Calculated density of states near the Fermi level and maximum atomic spin moment of crystals that contain iron

VASP calculations at the LAK level were carried out for 17 crystals that contain iron, and the resulting density of states near the Fermi level and maximum atomic spin moment are tabulated below. The calculations were performed on structures previously relaxed at the PBEsol level. The mean atomic mass is not a result of the calculations but follows directly from the formula.

```
crystal             DOS within 0.2 eV of the Fermi level (states/eV per atom)  mean atomic mass (u)  max. spin moment of an atom (μB)
Fe2Ni3Pt3 (P4mm)                                                        0.555                 109.1                             3.444
FeCoPt (Imm2)                                                           0.678                 103.3                             3.126
FePd (R-3m)                                                             0.728                  81.1                             3.178
Fe2Ni3Pd3 (Pm)                                                          0.650                  75.9                             3.078
Sr2CrFeSe6 (Fm-3m)                                                      0.529                  75.7                             3.447
InFe2P (P2_1)                                                           0.398                  64.4                             2.447
MnFeAs (P-62m)                                                          0.410                  61.9                             3.447
MnFeGe (P6_3/mmc)                                                       0.958                  61.1                             3.338
FeNi3 (Cmmm)                                                            0.715                  58.0                             3.054
Fe4CoNi3 (P4mm)                                                         0.709                  57.3                             2.887
Fe3Co (P4/mmm)                                                          0.303                  56.6                             2.825
AlFe3Ge (Pm-3m)                                                         0.783                  53.4                             2.500
FeNi2Si (Heusler)                                                       0.517                  50.3                             3.112
TaFe2B4 (Immm)                                                          0.418                  48.0                             2.295
Fe4C (Pm-3m)                                                            0.610                  47.1                             3.135
ScFe2BiO6 (R3)                                                          0.429                  46.2                             4.010
FeO (rock salt)                                                         0.568                  35.9                             3.696
```

The values in the table give no indication of a clear link between the density of states near the Fermi level and the maximum atomic spin moment. Of all entries, the maximum atomic spin moment is largest for ScFe2BiO6 (4.010 μB) and smallest for TaFe2B4 (2.295 μB).